Calculated distance to the site's neighbours and change in volume per atom: point defects in crystals that contain titanium

Here 11 point defects in crystals that contain titanium are listed with distance to the site's neighbours and change in volume per atom. These values were calculated in UPET 0.3.1 with PET-OMat-S.

| crystal | crystal structure | defect | mean distance to neighbours (Å) | change in volume (%) |
|---|---|---|---|---|
| TiSi2C3 | P6_3mc | 16.7% N | 1.953 | -1.611 |
| BaTiO3 | Amm2 | V-doped, cell of 30 atoms | 1.945 | -0.817 |
| Ti4Sb3 | I-43d | Cd-doped, cell of 28 atoms | 2.923 | -0.139 |
| BaTiSe3 | P3m1 | 16.7% As | 3.078 | -0.088 |
| MgTiNi2Sb2 | I-42d | 6.25% Te | 2.860 | 0.121 |
| TiNiO3 | R-3 | 12.5% Cu | 2.123 | 0.163 |
| TiCoSb | R3m | 12.5% Fe, −2% biaxial strain in the (111) plane | 2.512 | 0.299 |
| Hf3TiO8 | P-43m | Ta-doped, cell of 48 atoms | 1.908 | 0.362 |
| Ti | hcp | Mg-doped, cell of 36 atoms | 2.950 | 0.561 |
| TiTaSi4 | P2_1/m | 3.12% Bi | 2.764 | 2.506 |
| ZrTi2Pb3O9 | P4mm | In-doped, cell of 30 atoms | 2.068 | 5.506 |

At 5.506 %, In-doped ZrTi2Pb3O9 has the largest change in volume per atom in the table. At the other end stands TiSi2C3 with 16.7% N, with -1.611 %. In this table the change in volume per atom and the distance to the site's neighbours show no clear relation.